We calculated the distance to the site's neighbours and change in volume per atom of 7 nickel-doped crystals that contain silver. The method was PBE, and the program was the unnamed code.

```
crystal        crystal structure                      defect  mean distance to neighbours (Å)  change in volume (%)
CaCoAgAs2                  I-4m2  Ni-doped, cell of 30 atoms                            2.560                 0.045
In4CuAg                     I422  Ni-doped, cell of 24 atoms                            2.783                −2.649
NaSc2AgTe2Se2             P4/mmm  Ni-doped, cell of 32 atoms                            2.695                −1.564
Cd2AgCCl                    P4mm  Ni-doped, cell of 30 atoms                            1.898                −1.148
Ag                           fcc  Ni-doped, cell of 27 atoms                            2.871                −1.578
InAg3O2                     R-3m  Ni-doped, cell of 24 atoms                            1.788                −5.162
Ag3Au3Sn2                   Amm2  Ni-doped, cell of 32 atoms                            2.953                −1.222
```

Distance to the site's neighbours and change in volume per atom show no clear relation in this table. The distance to the site's neighbours of Ni-doped Ag3Au3Sn2 is the largest in this set, at 2.953 Å. At the other end, Ni-doped InAg3O2 has a distance to the site's neighbours of 1.788 Å.